Listed below are 10 crystals of two elements with their Young's modulus, elastic constant C11 and mean nearest-neighbour distance. These are calculated values, obtained with PBE in the unnamed code.

| crystal | structure | Young's modulus (GPa) | C11 (GPa) | mean nearest-neighbour distance (Å) |
|---|---|---|---|---|
| LuMg3 | Cu3Au type | 41 | 44 | 3.260 |
| MgIn3 | P4/mmm | 28 | 53 | 3.231 |
| YSb | rock salt | 90 | 145 | 3.102 |
| LaS | rock salt | 105 | 192 | 2.941 |
| In2Pt | I4/mcm | 87 | 132 | 2.857 |
| MgPd3 | Cu3Au type | 107 | 156 | 2.807 |
| MoTe2 | Pa-3 | 104 | 157 | 2.793 |
| TaSi2 | P6_422 | 342 | 357 | 2.583 |
| Ge11C | P3m1 | 108 | 124 | 2.366 |
| ZrBe5 | P6/mmm | 264 | 248 | 2.250 |

- The Young's modulus and the mean nearest-neighbour distance tend to move in opposite directions: crystals with a higher Young's modulus mostly show a smaller mean nearest-neighbour distance.
- This does not hold for LuMg3 and MgIn3. The Young's modulus of LuMg3 is higher, at 41 GPa against 28 GPa, but its mean nearest-neighbour distance is larger, at 3.260 Å against 3.231 Å.
- In the table, LuMg3 has the largest mean nearest-neighbour distance and ZrBe5 the smallest mean nearest-neighbour distance, with values of 3.260 Å and 2.250 Å respectively.